## Calculated lattice parameter a and density of crystals with the cubic perovskite structure that contain oxygen

Below, the lattice parameter a and density are listed for 15 crystals with the cubic perovskite structure that contain oxygen. These values were obtained from calculations with r2SCAN in GPAW.

```
crystal	a (Å)	density (g/cm³)
SnPbO3	4.07	9.2
LaAuO3	4.15	8.9
HfCdO3	4.07	8.3
LaLuO3	4.22	8.0
CaWO3	3.94	7.4
BaRuO3	4.03	7.3
BaSnO3	4.13	7.2
BaGeO3	3.93	7.1
KTaO3	3.99	7.0
CaHfO3	4.09	6.5
ZrCdO3	4.09	6.1
CdTiO3	3.85	6.1
NaNbO3	3.94	4.5
CaZrO3	4.10	4.3
MgZrO3	4.07	4.0
```

The density ranges from 4.0 g/cm³ for MgZrO3 to 9.2 g/cm³ for SnPbO3. No clear tendency is found when the density is compared with the lattice parameter a in this set.

The 3 crystals that contain zirconium have a mean density of 4.8 g/cm³, and the others one of 7.3 g/cm³. The lattice parameter a is almost equal for CaHfO3 (4.09 Å) and CaZrO3 (4.10 Å), whereas the density differs clearly, at 6.5 g/cm³ against 4.3 g/cm³.